# Effective hole mass, effective electron mass and mean nearest-neighbour distance in a set of crystals that contain sulfur

For this part of the report we calculated the effective hole mass, effective electron mass and mean nearest-neighbour distance of 10 crystals that contain sulfur using r2SCAN+D3(BJ) in VASP, and the results are collected in the table.

| crystal | structure | hole mass (mₑ) | electron mass (mₑ) | mean nearest-neighbour distance (Å) |
|---|---|---|---|---|
| GeS2 | Ibam | 1.87 | 0.6 | 2.226 |
| SnS2 | P6_3mc | 1.39 | 0.4 | 2.567 |
| W3MoTe2Se2S4 | Pm | 0.94 | 0.6 | 2.479 |
| Bi5SbS9 | Cm | 0.83 | 0.2 | 2.736 |
| Sn3Se2S4 | P-1 | 0.81 | 0.4 | 2.594 |
| Zr2PtSnS8 | C2/m | 0.72 | 0.5 | 2.469 |
| SiSn3Se4S4 | P-3m1 | 0.52 | 0.5 | 2.574 |
| Ga3InS4 | P3m1 | 0.46 | 0.6 | 2.378 |
| ZrHf2Se3S3 | P3m1 | 0.28 | 0.5 | 2.600 |
| ZrTiSe2S2 | P3m1 | 0.21 | 0.8 | 2.535 |

When we compare the effective electron mass with the mean nearest-neighbour distance, we see that a larger effective electron mass usually comes with a smaller mean nearest-neighbour distance. This does not hold for ZrHf2Se3S3 and SnS2, though: the effective electron mass of ZrHf2Se3S3 is larger (0.5 mₑ compared with 0.4 mₑ), yet its mean nearest-neighbour distance is larger than that of SnS2 (2.600 Å compared with 2.567 Å). The mean nearest-neighbour distance ranges from 2.226 Å for GeS2 up to 2.736 Å for Bi5SbS9.